Films that contain oxygen: calculated minimum direct gap and mean nearest-neighbour distance

The table below lists the minimum direct gap and mean nearest-neighbour distance of 10 films that contain oxygen. All values were calculated with PW91 in SIESTA 5.4.2.

```
crystal	crystal structure	film	minimum direct gap (eV)	mean nearest-neighbour distance (Å)
BaO2(001)	I4/mmm	6.9 Å	2.64	1.907
TiO2(001)	P4_2/mnm	7.4 Å	1.55	1.881
ZnO(10-10)	wurtzite	8.4 Å	1.24	1.934
SnO2(100)	rutile	7.2 Å	1.30	2.078
Au2O3(010)	Fdd2	13.0 Å	0.22	2.013
GeO2(0001)	P3_121	11.5 Å	3.34	1.778
MgZnO2(11-20)	R-3m	6.0 Å	1.07	2.023
MgO(001)	rock salt	8.4 Å	3.75	2.127
ZrSiO4(110)	F-43m	11.7 Å	1.17	1.692
Mg2ZnO3(001)	Immm	4.5 Å	0.37	2.103
```

At the two ends of the range in mean nearest-neighbour distance are MgO(001), with 2.127 Å, and ZrSiO4(110), with 1.692 Å. For these crystals, the mean nearest-neighbour distance and the minimum direct gap appear to vary independently of each other.